### Crystals of three elements: bulk modulus, density and mean nearest-neighbour distance

This table gives bulk modulus, density and mean nearest-neighbour distance for 8 crystals of three elements. None of these values are measured. They come from PBE+D3(BJ) calculations carried out in CP2K.

| crystal | bulk modulus (GPa) | density (g/cm³) | mean nearest-neighbour distance (Å) |
|---|---|---|---|
| Al4PN3 (P-43m) | 152 | 2.992 | 1.989 |
| Ga3Sb2As (Imm2) | 55 | 5.402 | 2.539 |
| In3SbAs2 (Imm2) | 49 | 5.513 | 2.685 |
| In2PN (P-4m2) | 87 | 5.561 | 2.314 |
| CaAgAs (P6_3/mmc) | 60 | 5.676 | 2.778 |
| In3As2N (I-4m2) | 68 | 5.887 | 2.452 |
| HgZnTe2 (R3m) | 44 | 6.775 | 2.700 |
| Au2ICl (Amm2) | 25 | 8.611 | 2.568 |

The bulk modulus and the mean nearest-neighbour distance tend to move in opposite directions here: a higher bulk modulus usually comes with a smaller mean nearest-neighbour distance. CaAgAs and Au2ICl go against this trend. CaAgAs has the higher bulk modulus of the two (60 GPa against 25 GPa), yet its mean nearest-neighbour distance (2.778 Å) is larger than that of Au2ICl (2.568 Å). The mean nearest-neighbour distance is largest for CaAgAs (2.778 Å) and smallest for Al4PN3 (1.989 Å).